### Densities of states near the Fermi level of crystals that contain silicon

For 9 crystals that contain silicon, the densities of states near the Fermi level below were computed with RPBE using GPAW 26.7.0. Structures: relaxed with r2SCAN before these calculations. Unlike the other columns, the mean atomic mass is fixed by the formula. Whether every crystal here can be made is not shown by such calculations, and some exist only on paper.

| crystal | DOS within 0.2 eV of the Fermi level (states/eV per atom) | mean atomic mass (u) |
|---|---|---|
| SiGe5Sn2 (P3m1) | 0.093 | 79 |
| HfWSi2Ge2 (C2) | 0.221 | 94 |
| ZrWSi2Ge2 (C2) | 0.236 | 79 |
| ZrHf2TiSi4 (Pm) | 0.261 | 76 |
| ZrTaVSi6 (P2) | 0.268 | 55 |
| HfTi3Si2Ge2 (Pm) | 0.310 | 65 |
| Ta2NbSi6 (C222) | 0.335 | 69 |
| TiWSi2Ge2 (C2) | 0.349 | 72 |
| HfTi2NbSi4 (Pmmm) | 0.565 | 60 |

The density of states near the Fermi level ranges from 0.093 states/eV per atom for SiGe5Sn2 to 0.565 states/eV per atom for HfTi2NbSi4. Crystals with a higher density of states near the Fermi level mostly have a lower mean atomic mass. Compare TiWSi2Ge2 and ZrTaVSi6: the density of states near the Fermi level is 0.349 states/eV per atom against 0.268 states/eV per atom, so higher for TiWSi2Ge2, but the mean atomic mass of TiWSi2Ge2, 72 u, is higher than the 55 u of ZrTaVSi6. Down one group (TiWSi2Ge2 0.349 states/eV per atom, ZrWSi2Ge2 0.236 states/eV per atom, HfWSi2Ge2 0.221 states/eV per atom), the density of states near the Fermi level decreases at every step. The 4 crystals that contain titanium average 0.371 states/eV per atom in density of states near the Fermi level, the others 0.231 states/eV per atom.